# Calculated mean nearest-neighbour distance, density and density of states near the Fermi level, crystals that contain germanium

We calculate mean nearest-neighbour distance, density and density of states near the Fermi level for 10 crystals that contain germanium with r2SCAN, running the unnamed code, and list the results below. Unlike the other columns, the mean atomic mass is read off the formula rather than computed.

\begin{tabular}{lrrrrr}
\hline
crystal & structure & mean nearest-neighbour distance (Å) & density (g/cm³) & DOS within 0.2 eV of the Fermi level (states/eV per atom) & mean atomic mass (u) \\
\hline
Si7Ge & R3 & 2.331 & 2.997 & 0.1 & 33.65 \\
CaMg5GeSnO2 & Amm2 & 2.320 & 3.844 & 0.1 & 38.49 \\
SnGeSiC & Pmm2 & 2.109 & 5.305 & 0.3 & 57.86 \\
LaGe2 & I4/mmm & 2.546 & 5.783 & 0.4 & 94.72 \\
TiNbSi2Ge2 & F222 & 2.579 & 6.258 & 0.3 & 57.03 \\
LaCdGe & P6\_3mc & 2.869 & 6.953 & 0.7 & 107.98 \\
TiRuGe & P-62m & 2.531 & 8.216 & 0.6 & 73.86 \\
CoPd3Si2Ge2 & Pm & 2.396 & 8.261 & 0.3 & 72.45 \\
NbWSi3Ge & P4mm & 2.632 & 8.350 & 0.2 & 72.27 \\
Hf2Ge2TeO & P4mm & 2.611 & 9.804 & 0.1 & 107.64 \\
\hline
\end{tabular}

The mean nearest-neighbour distance is largest for LaCdGe (2.869 Å) and smallest for SnGeSiC (2.109 Å). The table shows the density mostly following the mean nearest-neighbour distance: larger mean nearest-neighbour distance, higher density. TiNbSi2Ge2 and CoPd3Si2Ge2 do not fit the tendency. With the larger mean nearest-neighbour distance (2.579 Å against 2.396 Å), TiNbSi2Ge2 still has the lower density (6.258 g/cm³ against 8.261 g/cm³). The comparison of Si7Ge with SnGeSiC yields a further exception. Here Si7Ge shows the larger mean nearest-neighbour distance, 2.331 Å against 2.109 Å for SnGeSiC, and still its density is lower, namely 2.997 g/cm³ rather than 5.305 g/cm³.